The table lists the lattice parameter c and Young's modulus of 8 crystals of the WC type, which we calculate with MACE-MPA-0 in MACE.

```
crystal	c (Å)	Young's modulus (GPa)
HfS	3.4384	243.89
CuIr	4.3054	244.90
CoPt	4.2779	247.97
CoRh	4.1916	298.56
CrC	2.6138	329.19
MoP	3.1422	363.37
MoC	2.8543	387.35
WC	2.8744	655.12
```

The Young's modulus ranges from 243.89 GPa for HfS to 655.12 GPa for WC. The Young's modulus tends to fall as the lattice parameter c rises: where the lattice parameter c is larger, the Young's modulus is mostly lower. CoPt and HfS go against this tendency. The lattice parameter c of CoPt is larger (4.2779 Å against 3.4384 Å), yet its Young's modulus is higher (247.97 GPa against 243.89 GPa). A second exception involves WC and CrC: WC has the larger lattice parameter c (2.8744 Å against 2.6138 Å), yet its Young's modulus is higher than that of CrC (655.12 GPa against 329.19 GPa). With almost equal lattice parameter c, 2.8543 Å for MoC and 2.8744 Å for WC, the two crystals still differ clearly in Young's modulus (387.35 GPa and 655.12 GPa). Down the group, the Young's modulus grows step by step: CrC 329.19 GPa, MoC 387.35 GPa, WC 655.12 GPa. Among the crystals that contain carbon, 3 in all, the mean Young's modulus is 457.22 GPa. For the rest it is 279.74 GPa.